Here the electron affinity and ionisation energy of 8 films with (11-20) faces are shown. Each value was calculated in VASP, with HSE06 as the method. Before these calculations, the crystal structures had been relaxed with PBE.

| crystal | crystal structure | film | electron affinity (eV) | ionisation energy (eV) |
|---|---|---|---|---|
| Ge(11-20) | P6_3/mmc | 4.1 Å, H-capped | 2.424 | 5.837 |
| Al2AsP(11-20) | P3m1 | 9.9 Å | 3.663 | 6.020 |
| AlIn2P3(11-20) | P3m1 | 8.2 Å | 3.725 | 5.870 |
| HgCdTe2(11-20) | R3m | 7.1 Å | 3.921 | 5.582 |
| InAlN2(11-20) | P3m1 | 10.0 Å | 3.950 | 5.958 |
| Ga2InSbAs2(11-20) | P3m1 | 6.4 Å | 4.348 | 5.221 |
| B2PN(11-20) | R3m | 7.3 Å | 4.439 | 5.519 |
| ZnGeN2(11-20) | R3m | 8.1 Å | 4.912 | 6.174 |

From these values, no clear connection between electron affinity and ionisation energy can be drawn. The lowest ionisation energy in this set, 5.221 eV, belongs to Ga2InSbAs2(11-20), and the highest ionisation energy, 6.174 eV, belongs to ZnGeN2(11-20).